# Calculated values of band gap and formation energy for crystals that contain cadmium

Using GPAW with r2SCAN, the band gap and formation energy were calculated for 8 crystals that contain cadmium, and the table below presents them side by side.

```
crystal              band gap (eV)  formation energy (eV/atom)
CdCu2SnSe4 (Aem2)            0.000                     -0.3829
Li2CdPb (F-43m)              0.000                     -0.3099
Hf5Cd (P-62m)                0.000                      0.0349
ZnCd3Si2Ge2O12 (P1)          2.772                     -1.8236
Mg3CdSe2S2 (Pm)              2.602                     -1.3688
Cd3Bi2 (Pn-3m)               0.000                      0.1604
Cd4CF4 (I4/mmm)              1.657                     -1.3888
Cd3As2 (P4_2/nmc)            0.000                     -0.1746
```

Cd3Bi2 stands out with a formation energy of 0.1604 eV/atom, the highest in the table, while the formation energy of ZnCd3Si2Ge2O12, at -1.8236 eV/atom, is the lowest. As a tendency, the crystals whose formation energy is higher show a smaller band gap, even if a few do not fit. A counterexample is provided by Mg3CdSe2S2, whose formation energy of -1.3688 eV/atom is higher than the -1.3888 eV/atom of Cd4CF4, while its band gap (2.602 eV) is nevertheless larger than the 1.657 eV of Cd4CF4. Calculations like these leave open whether every crystal listed here can be made. Some of them exist only on paper.